Maximum zone-centre phonon frequency without LO shift and mean nearest-neighbour distance of crystals of space group C2/m

Listed: 14 crystals of space group C2/m, with their maximum zone-centre phonon frequency without LO shift and mean nearest-neighbour distance from PET-OMat-S calculations in UPET.

| crystal | max. phonon at Γ, no LO shift (cm⁻¹) | mean nearest-neighbour distance (Å) |
|---|---|---|
| NaFeS2O8 | 1218 | 1.60 |
| La2Nb2O9 | 822 | 2.03 |
| Sr2MnTeO6 | 663 | 2.09 |
| Na2CoSiO4 | 639 | 1.98 |
| Hf4CN3 | 617 | 2.27 |
| Ta4WMo3N8 | 595 | 2.21 |
| NaLiS2 | 462 | 2.40 |
| Al5Ni | 385 | 2.66 |
| Hf6TaSi7 | 354 | 2.64 |
| FeNi7 | 297 | 2.48 |
| Co4Ir | 247 | 2.48 |
| Co3Ru | 237 | 2.51 |
| Fe3CoPt4 | 236 | 2.68 |
| In2Ag2Au3Bi3 | 148 | 2.87 |

Crystals with a larger mean nearest-neighbour distance mostly have a lower maximum zone-centre phonon frequency without LO shift. This does not hold for Al5Ni and Co4Ir. The mean nearest-neighbour distance of Al5Ni, 2.66 Å, exceeds the 2.48 Å of Co4Ir, but the maximum zone-centre phonon frequency without LO shift of Al5Ni is higher: 385 cm⁻¹ against 247 cm⁻¹.